This table holds outward shift of the neighbours and defect formation energy for 17 point defects in crystals that contain lead, each obtained from PBEsol calculations run in VASP.

| crystal | crystal structure | defect | mean outward shift of neighbours (Å) | defect formation energy (eV) |
|---|---|---|---|---|
| CaTi2PbO6 | P4mm | Pb-on-Ca antisite, cell of 40 atoms | 0.011 | 4.04 |
| TiFe2PbO6 | R3 | Fe vacancy (site 1 of 2), cell of 39 atoms | 0.259 | 2.81 |
| Si4Ge5Pb | R3m | Ge vacancy (site 4 of 5), cell of 29 atoms | -0.601 | 2.36 |
| Y2Pd2Pb | P4/mbm | Pb vacancy, cell of 29 atoms | -0.004 | 2.36 |
| Pb5Te2Se3 | R-3m | Pb-on-Te antisite, cell of 30 atoms | -0.019 | 2.25 |
| Pb2TeSe | P4mm | Pb vacancy (next to 4 Se and 2 Te), cell of 31 atoms | 0.049 | 2.20 |
| Pb4SeS3 | R-3m | Se vacancy, cell of 31 atoms | -0.085 | 2.18 |
| CdPbSeS | R3m | S vacancy, cell of 27 atoms | -0.053 | 2.16 |
| Pb3SeS2 | P-3m1 | Se vacancy, cell of 35 atoms | -0.101 | 2.07 |
| Li2MgPb | P6_3/mmc | Li-on-Pb antisite, cell of 24 atoms | 0.017 | 1.80 |
| SnPbTe2 | R-3m | Pb-on-Te antisite, cell of 28 atoms | -0.043 | 1.74 |
| PdPb2 | I4/mcm | Pb vacancy, cell of 23 atoms | -0.032 | 1.07 |
| Ir2Pb2O7 | Fd-3m | O vacancy (4-fold site), cell of 43 atoms | -0.086 | 0.67 |
| Au2PbP2 | Cmcm | Au-on-Pb antisite, cell of 30 atoms | -0.123 | 0.59 |
| Ag5Pb2O6 | P-31m | Ag vacancy (3-fold site), cell of 25 atoms | 0.077 | 0.42 |
| Na2CdPb | F-43m | Pb-on-Cd antisite, cell of 32 atoms | 0.094 | 0.34 |
| SiPb6O8 | P6_3mc | Si-on-Pb antisite (site 1 of 2), cell of 30 atoms | -0.202 | -0.92 |

Defect formation energy and outward shift of the neighbours look unrelated across these entries. The defect formation energy ranges from -0.92 eV for the Si-on-Pb antisite in SiPb6O8 to 4.04 eV for the Pb-on-Ca antisite in CaTi2PbO6.

These are neutral defects, and their energies use the pure elements as the source and sink of atoms.